### Band gap and ionisation energy of films that contain tellurium

This table lists the band gap and ionisation energy of 11 films that contain tellurium. All values were calculated with PBE+D3 in GPAW. The crystal structures were relaxed beforehand with a different method, PBEsol.

```
crystal            crystal structure                     film  band gap (eV)  ionisation energy (eV)
Zn2TeSe(11-20)                  P3m1                    4.1 Å          2.741                     5.7
GeTe2O6(010)                  P2_1/c                    6.9 Å          2.697                     6.4
TeO2(001)                   P4_32_12                    9.3 Å          2.444                     5.3
Zn2TeS(11-20)                   P3m1                    8.1 Å          2.021                     5.5
MgTe(10-10)                   P6_3mc                    7.9 Å          1.997                     5.8
KAlTe2(101)                   I4/mcm                    8.0 Å          1.996                     4.7
Zn3TeSe2(110)                      –  12 Å, Te at the surface          1.499                     5.0
Cd2SnTeSe2(11-20)              P-3m1                    4.2 Å          1.404                     5.3
HgZnTe2(11-20)                  P3m1                    8.9 Å          1.381                     5.2
CdTe(110)                zinc blende                   11.5 Å          1.355                     5.2
BiSbTe2Se(010)                    Cm                    8.5 Å          0.466                     4.5
```

- The ionisation energy ranges from 4.5 eV for BiSbTe2Se(010) to 6.4 eV for GeTe2O6(010).
- As a rule, the ionisation energy is higher where the band gap is larger. This is a tendency, not a strict law.
- KAlTe2(101) and HgZnTe2(11-20) go against this tendency. KAlTe2(101) has the larger band gap of the two (1.996 eV against 1.381 eV), yet its ionisation energy (4.7 eV) is lower than that of HgZnTe2(11-20) (5.2 eV).